Here are 10 crystals that contain indium, each with its Debye temperature, elastic constant C13, Young's modulus and formation energy as calculated with PET-OMat-S in UPET.

```
crystal,elastic Debye temperature (K),C13 (GPa),Young's modulus (GPa),formation energy (eV/atom)
Al3GaIn2As6 (P3m1),302,28,82.3,-0.34
LiInTe2 (R3m),89,11,9.6,-0.59
InCuSnBi (P3m1),119,36,24.8,0.09
In4As2PN (R3m),251,36,68.0,-0.02
Al2GaIn2N5 (R3m),555,75,210.0,-0.57
In2Ni (P4/mmm),240,53,80.2,-0.08
In2Cu9Sn (P-3m1),261,72,86.6,0.03
Y2Sc2InN5 (R-3m),609,79,268.2,-1.41
In2AgSn (P4/mmm),120,34,23.2,0.01
In3As2P (I-4m2),252,39,70.2,-0.23
```

On the whole, the Young's modulus and the elastic constant C13 rise together, though not in every case. Al3GaIn2As6 and InCuSnBi run the other way. The Young's modulus of Al3GaIn2As6, at 82.3 GPa, is higher than the 24.8 GPa of InCuSnBi, yet the elastic constant C13 of Al3GaIn2As6 is lower, at 28 GPa against 36 GPa. The highest elastic constant C13 belongs to Y2Sc2InN5 (79 GPa), the lowest elastic constant C13 to LiInTe2 (11 GPa).